### Data: change in volume per atom and distance to the site's neighbours of nitrogen-doped crystals that contain carbon

The following 12 nitrogen-doped crystals that contain carbon are listed with their change in volume per atom and distance to the site's neighbours, as calculated in the unnamed plane-wave code with r2SCAN.

\begin{tabular}{lrrrr}
\hline
crystal & crystal structure & defect & change in volume (\%) & mean distance to neighbours (Å) \\
\hline
TaC & rock salt & N-doped, cell of 32 atoms & -0.153 & 2.30 \\
TaNbC2 & R-3m & N-doped, cell of 28 atoms & -0.203 & 2.30 \\
HfNbAlC & P-3m1 & N-doped, cell of 32 atoms & -0.808 & 2.23 \\
TaMoC2 & P-6m2 & N-doped, cell of 48 atoms & -0.244 & 2.23 \\
Ti3C2F & P-4m2 & N-doped, cell of 24 atoms & -0.603 & 2.18 \\
Ti3SiC2 & P6\_3/mmc & N-doped, cell of 48 atoms & -0.411 & 2.13 \\
Ti3AlC & Pm-3m & N-doped, cell of 35 atoms & -0.588 & 2.06 \\
TaNb2SiC4 & P3m1 & N-doped, cell of 32 atoms & -0.521 & 2.02 \\
V2AlC & P6\_3/mmc & N-doped, cell of 32 atoms & -0.358 & 2.00 \\
TaSi4C5 & R3m & N-doped, cell of 40 atoms & -0.560 & 1.94 \\
B13C2 & R-3m & N-doped, cell of 60 atoms & -0.611 & 1.75 \\
Si9C & R3m & N-doped, cell of 40 atoms & 2.041 & 1.67 \\
\hline
\end{tabular}

Sorting by change in volume per atom gives no clear pattern in distance to the site's neighbours. Change in volume per atom ranges from −0.808 % for N-doped HfNbAlC to 2.041 % for N-doped Si9C.